The volume per atom and formation energy of crystals of space group R3

For 12 crystals of space group R3, the following table gives the volume per atom and formation energy as calculated with MACE-MPA-0 in MACE. Unlike the other values, the mean atomic mass follows from the formula and requires no calculation.

```
crystal      volume per atom (Å³)  mean atomic mass (u)  formation energy (eV/atom)
MgZn5S6                      20.7                  45.3                      -0.910
Al4Ga3InO12                   9.6                  31.2                      -2.515
Ag6SbPS6                     22.8                  70.9                      -0.119
MnCr3Si4                     12.4                  40.4                      -0.359
KLi3Nb4O12                   12.0                  31.2                      -2.588
Zn2CdO3                      13.8                  48.5                      -1.402
Pt4Bi7Sb                     26.2                 197.1                      -0.286
ScAlGaInS6                   20.0                  44.9                      -0.942
Ni4Si3Sn                     12.6                  54.7                      -0.273
Pd4Te5S3                     22.2                  96.7                      -0.248
Al4CoNi3                     12.2                  42.9                      -0.592
Mg5CdO6                      12.8                  27.5                      -2.481
```

The mean atomic mass and the volume per atom largely go together: a higher mean atomic mass usually comes with a larger volume per atom. The tendency does not hold for Ni4Si3Sn and ScAlGaInS6. With 54.7 u against 44.9 u, Ni4Si3Sn has the higher mean atomic mass, yet its volume per atom is smaller: 12.6 Å³ against 20.0 Å³. Pt4Bi7Sb has the largest volume per atom in the table, 26.2 Å³, and Al4Ga3InO12 has the smallest, 9.6 Å³.